The table below collects the calculated band gaps of 9 crystals of 5 elements, obtained with r2SCAN in VASP. Before these calculations, the structures were relaxed with another method, PBEsol. As for the mean atomic mass, it follows from the formula and involves no calculation.

| crystal | mean atomic mass (u) | band gap (eV) |
|---|---|---|
| MgZnCd2Hg2O6 (Cm) | 67.64 | 0.000 |
| ZrHfCo4Si2Ge2 (Amm2) | 70.69 | 0.000 |
| ZnCdCu4Pb2Te8 (Amm2) | 116.70 | 0.000 |
| ScZrHf2Si2Ge2 (Pm) | 86.82 | 0.000 |
| Ge2Sn2TeSeS2 (P1) | 81.67 | 0.392 |
| Ba2CaTi4PbO12 (I4mm) | 45.27 | 2.207 |
| CsLiTaNbO6 (R3m) | 50.97 | 3.151 |
| BaSrTiSnO6 (Pmmm) | 48.75 | 3.208 |
| BaSrZrSnO6 (F-43m) | 53.09 | 5.072 |

- In general, a larger band gap goes with a lower mean atomic mass, though not in every case.
- One exception is BaSrZrSnO6: its band gap is larger than that of Ba2CaTi4PbO12 (5.072 eV against 2.207 eV), yet its mean atomic mass, 53.09 u, is higher than that of Ba2CaTi4PbO12, 45.27 u.
- In the comparison of Ge2Sn2TeSeS2 with MgZnCd2Hg2O6, the tendency is also broken. Here Ge2Sn2TeSeS2 shows the larger band gap, 0.392 eV as opposed to 0.000 eV, but a mean atomic mass of 81.67 u that is higher than the 67.64 u of MgZnCd2Hg2O6.
- Splitting the table, the 3 crystals that contain barium average 3.496 eV in band gap, and the rest 0.591 eV.